Calculated band gap, mean nearest-neighbour distance, ionisation energy and surface energy of films that contain antimony

None of the numbers below were measured. The band gap, mean nearest-neighbour distance, ionisation energy and surface energy of these 9 films that contain antimony were calculated with PBE in the unnamed plane-wave code.

| crystal | crystal structure | film | band gap (eV) | mean nearest-neighbour distance (Å) | ionisation energy (eV) | surface energy (J/m²) |
|---|---|---|---|---|---|---|
| BiSb2I2Br(100) | P2_1 | 8.7 Å | 1.22 | 2.844 | 5.40 | 0.0 |
| In2SbAs(100) | P-4m2 | 11.4 Å | 0.40 | 2.744 | 4.58 | 0.4 |
| GaAlSb2(11-20) | R3m | 13.2 Å | 0.67 | 2.680 | 4.65 | 0.5 |
| Al2Ga2Sb3As(11-20) | R3m | 10.8 Å | 0.63 | 2.599 | 4.76 | 0.5 |
| In6SbAs2P3(10-10) | P31m | 6.5 Å | 0.93 | 2.598 | 5.16 | 0.4 |
| Ga2SbAs(11-20) | P3m1 | 10.6 Å | 0.71 | 2.521 | 4.78 | 0.4 |
| AlGaInBSb4(010) | Cm | 4.3 Å | 1.11 | 2.455 | 5.05 | 0.3 |
| AlBSb2(11-20) | R3m | 4.0 Å | 1.10 | 2.320 | 5.15 | 0.4 |
| InB3Sb2P2(11-20) | R3m | 3.7 Å | 0.95 | 2.080 | 4.96 | 0.4 |

Of all the crystals here, BiSb2I2Br(100) has the largest band gap (1.22 eV) and In2SbAs(100) the smallest (0.40 eV). Here band gap and ionisation energy go hand in hand. Where the band gap is larger, the ionisation energy is usually higher too. AlGaInBSb4(010) and In6SbAs2P3(10-10) go against this trend. AlGaInBSb4(010) has the larger band gap (1.11 eV against 0.93 eV), yet its ionisation energy is lower, at 5.05 eV against 5.16 eV. The 4 crystals that contain arsenic have a mean band gap of 0.67 eV, compared with 1.01 eV for the rest.